Calculated density and volume per atom for a set of crystals with the Heusler structure

Gathered in the table are 9 crystals with the Heusler structure, together with their density and volume per atom as calculated with UPET using PET-MAD-S 1.6. The mean atomic mass requires no calculation, since it is fixed by the formula of each crystal.

```
crystal  mean atomic mass (u)  density (g/cm³)  volume per atom (Å³)
InAuPd2                 131.2             13.0                16.742
CdRh2Sn                 109.2             11.0                16.461
ScCdAg2                  93.3              8.2                18.988
LiGa2Pt                  85.4             10.0                14.167
TiZn2Pd                  71.3              8.3                14.302
LiGa2Pd                  63.2              7.3                14.313
Al2NiRu                  53.4              7.1                12.465
Li2AlIn                  38.9              3.7                17.252
Li2MgCd                  37.6              3.4                18.199
```

Within this table, the volume per atom and the density show no clear relation to each other. Throughout, density is obtained as the mean atomic mass over the volume per atom, where a mass in u divided by a volume in Å³ is converted to g/cm³ by the factor 1.6605. The 3 crystals that contain cadmium have a mean volume per atom of 17.883 Å³, compared with 14.873 Å³ for the remainder. At one end of the range of volumes per atom stands ScCdAg2 with 18.988 Å³, at the other Al2NiRu with 12.465 Å³.